**Minimum direct gaps of crystals of space group P-43m**

For 14 crystals of space group P-43m I have put together the minimum direct gaps below. None of these numbers are measured. They come from LDA calculations run in GPAW. The structures were not relaxed with the same method. That step had been done with r2SCAN beforehand. Only the mean atomic mass is not a calculated value here. It is taken from the formula of each crystal.

| crystal | mean atomic mass (u) | minimum direct gap (eV) |
|---|---|---|
| Ti4PdPt3Sn4 | 113 | 0.7 |
| Cu4I3Cl | 84 | 0.8 |
| Hf3SnO8 | 65 | 4.0 |
| Al4Sb3P | 63 | 0.9 |
| ZrHf3O8 | 63 | 4.2 |
| Hf3TiO8 | 59 | 3.5 |
| Ga3InP4 | 56 | 1.1 |
| ScIn3N4 | 56 | 1.1 |
| B4Sb3P | 55 | 0.9 |
| AlIn3N4 | 53 | 0.5 |
| LuSc3N4 | 46 | 2.2 |
| Be4Se3O | 36 | 1.7 |
| Si7Ge | 34 | 0.4 |
| Be4S3O | 19 | 3.1 |

The minimum direct gap ranges from 0.4 eV for Si7Ge up to 4.2 eV for ZrHf3O8. If you sort the crystals by mean atomic mass, the minimum direct gap jumps around without any clear trend. Among the 3 crystals that contain hafnium, the minimum direct gap averages 3.9 eV, while the other crystals average 1.2 eV.